**Minimum direct gap, mean nearest-neighbour distance and lattice parameter b of crystals of space group P2_1/m**

Calculated minimum direct gap, mean nearest-neighbour distance and lattice parameter b of 10 crystals of space group P2_1/m are given below. Method: optB88-vdW. Program: CP2K 2026.2. The mean atomic mass is not a calculated result. It follows from the formula.

| crystal | minimum direct gap (eV) | mean atomic mass (u) | mean nearest-neighbour distance (Å) | b (Å) |
|---|---|---|---|---|
| Si2SnN4 | 2.4 | 33.0 | 1.778 | 3.09 |
| ZrSi2N4 | 1.9 | 29.1 | 1.789 | 3.07 |
| HfSeS | 1.0 | 96.5 | 2.593 | 3.70 |
| Si2GeN4 | 3.7 | 26.4 | 1.755 | 2.98 |
| SnSeS | 0.8 | 76.6 | 2.681 | 3.85 |
| Nb2O5 | 2.7 | 38.0 | 1.859 | 3.82 |
| Mo2SeS3 | 1.4 | 61.2 | 2.453 | 3.24 |
| Si2PbN4 | 1.0 | 45.6 | 1.790 | 3.12 |
| MoO3 | 2.6 | 36.0 | 1.781 | 3.71 |
| ZrSeS | 0.8 | 67.4 | 2.614 | 3.74 |

Lattice parameter b ranges from 2.98 Å for Si2GeN4 to 3.85 Å for SnSeS. Crystals with a larger lattice parameter b mostly have a larger mean nearest-neighbour distance as well. Nb2O5 and HfSeS depart from this. The lattice parameter b of Nb2O5 is larger (3.82 Å against 3.70 Å), but its mean nearest-neighbour distance is smaller (1.859 Å against 2.593 Å).